## Density of states near the Fermi level, degree of spin polarisation near the Fermi level and net spin moment per atom of crystals that contain strontium

The table holds 12 crystals that contain strontium. It lists their density of states near the Fermi level, degree of spin polarisation near the Fermi level and net spin moment per atom. VASP was used to compute these with LAK. All structures had been relaxed with PBEsol before this step.

```
crystal            structure  DOS within 0.2 eV of the Fermi level (states/eV per atom)  degree of spin polarisation (%)  net moment per atom (μB)
SrLaTiFeO6             F-43m                                                      0.544                             36.2                       0.2
SrCoO3      cubic perovskite                                                      0.485                             59.7                       0.6
Sr2CoCuO6             P4/mmm                                                      0.415                             46.1                       0.3
Sr2MnCoO6             P4/mmm                                                      0.367                             57.6                       0.6
Sr2Ir2O5              P4/mmm                                                      0.294                             77.5                       0.2
SrFeO2                P4/mmm                                                      0.267                             63.2                       0.9
SrRuO3                I4/mcm                                                      0.238                             90.4                       0.4
BaSrRu2O6               Imm2                                                      0.228                             95.9                       0.4
Sr2TiRuO6               I4/m                                                      0.216                            100.0                       0.2
BaSrRuO4                I4mm                                                      0.199                             98.1                       0.3
Sr2NbRuO6             P4/mmm                                                      0.127                             98.6                       0.1
Sr2TiRuO6             P4/mmm                                                      0.118                             98.5                       0.2
```

The highest density of states near the Fermi level belongs to SrLaTiFeO6, with 0.544 states/eV per atom. The lowest belongs to Sr2TiRuO6 (P4/mmm), with 0.118 states/eV per atom. Crystals with a higher degree of spin polarisation near the Fermi level mostly have a lower density of states near the Fermi level. This is a tendency, not a strict rule. An exception: Sr2TiRuO6 (I4/m) has a degree of spin polarisation near the Fermi level of 100.0 %, above the 98.5 % of Sr2TiRuO6 (P4/mmm). Its density of states near the Fermi level, 0.216 states/eV per atom, is higher than the 0.118 states/eV per atom of Sr2TiRuO6 (P4/mmm). Among the crystals here, 6 contain ruthenium. For these, the density of states near the Fermi level averages 0.188 states/eV per atom. For all others it averages 0.395 states/eV per atom.